The following table gives 6 crystals that contain tungsten together with their band gap and effective hole mass, as obtained from LDA calculations run in SIESTA 5.4.2. The structures themselves come from an earlier relaxation with PBE+D3(BJ), not from the method used for the properties. Do not mistake the mean atomic mass for a computed property, because it comes straight from the formula of each crystal.

| crystal | structure | mean atomic mass (u) | band gap (eV) | hole mass (mₑ) |
|---|---|---|---|---|
| W3MoTe3Se4S | Pm | 114.9 | 0.610 | 1.06 |
| W4Se5S3 | P3m1 | 102.2 | 0.684 | 0.88 |
| WMoSe3S | Pmn2_1 | 91.5 | 0.751 | 0.83 |
| W2TeS3 | Pmn2_1 | 98.6 | 0.656 | 0.81 |
| W3MoS8 | Imm2 | 75.3 | 0.788 | 0.65 |
| WMoS4 | R3m | 68.0 | 0.762 | 0.64 |

A larger band gap and a lower mean atomic mass tend to go together in these crystals, even if not every crystal fits the pattern. Not every pair follows this pattern. Compare W4Se5S3 and W2TeS3: W4Se5S3 has the larger band gap, 0.684 eV to 0.656 eV, and still its mean atomic mass, 102.2 u, is higher than the 98.6 u of W2TeS3. The band gap is largest for W3MoS8 (0.788 eV) and smallest for W3MoTe3Se4S (0.610 eV). Band gaps calculated with LDA are usually smaller than measured ones.